# Band gap, ionisation energy and electron affinity across films that contain strontium

This table holds calculated values of the band gap, ionisation energy and electron affinity for 9 films that contain strontium. The calculations were done in VASP at the PBE+D3(BJ) level. Before these calculations, the structures were relaxed with a different method, PBE.

```
crystal,crystal structure,film,band gap (eV),ionisation energy (eV),electron affinity (eV)
SrCaGe(001),Pnma,18.4 Å,0.150,2.522,2.37
Sr2ZnCdP2F2(100),–,"8 Å, Cd at the surface",0.471,3.514,3.04
SrZnPF(100),–,"8 Å, Zn at the surface",1.303,3.868,2.56
SrCaTeS(11-20),R3m,8.8 Å,2.026,4.391,2.37
Sr2ClF3(11-20),R3m,4.2 Å,5.082,6.730,1.65
SrF2(111),–,"10 Å, F at the surface",6.269,7.660,1.39
SrCa2F6(110),Immm,13.0 Å,6.484,7.848,1.36
SrMgF4(010),Cmc2_1,22.1 Å,6.313,7.926,1.61
Sr3Cl2F4(111),–,"10 Å, Cl at the surface",5.377,8.581,3.20
```

Crystals with a higher ionisation energy mostly have a larger band gap as well, although this is a tendency rather than a strict rule. Compare Sr3Cl2F4(111) with SrCa2F6(110). Although the ionisation energy of Sr3Cl2F4(111) (8.581 eV) is higher than that of SrCa2F6(110) (7.848 eV), the band gap of Sr3Cl2F4(111) (5.377 eV) is smaller than that of SrCa2F6(110) (6.484 eV).